Calculated with LDA in CP2K 2026.2, the work function and density of states near the Fermi level of 12 films with (100) faces are collected in the table below. Relaxation of the crystal structures had been carried out with PBE beforehand.

| crystal | crystal structure | film | work function (eV) | DOS within 0.2 eV of the Fermi level (states/eV per atom) |
|---|---|---|---|---|
| CoCuSi2(100) | Pmn2_1 | 6.8 Å | 4.934 | 0.548 |
| Ga3Co(100) | P4_2/mnm | 9.4 Å | 4.573 | 0.566 |
| Ti4O5(100) | I4/m | 10.0 Å | 2.761 | 0.380 |
| CoNiSi4(100) | Pmmn | 3.8 Å | 4.795 | 0.457 |
| ZrCoH3(100) | Cmcm | 3.5 Å | 4.041 | 0.420 |
| Cd2SnTe3(100) | I4/mmm | 6.6 Å | 4.834 | 0.406 |
| ZrTiSi2(100) | Pmn2_1 | 7.5 Å | 3.980 | 0.610 |
| Mn2FeSn(100) | Ama2 | 8.6 Å | 4.388 | 0.981 |
| AlIn6(100) | C2/m | 5.8 Å | 4.212 | 0.524 |
| TiAl3(100) | I4/mmm | 11.5 Å | 4.426 | 0.643 |
| CaMnSi(100) | P4/nmm | 3.9 Å | 2.522 | 0.928 |
| VO2(100) | rutile | 4.6 Å | 5.910 | 0.427 |

Density of states near the Fermi level and work function do not appear to be related in any clear way here.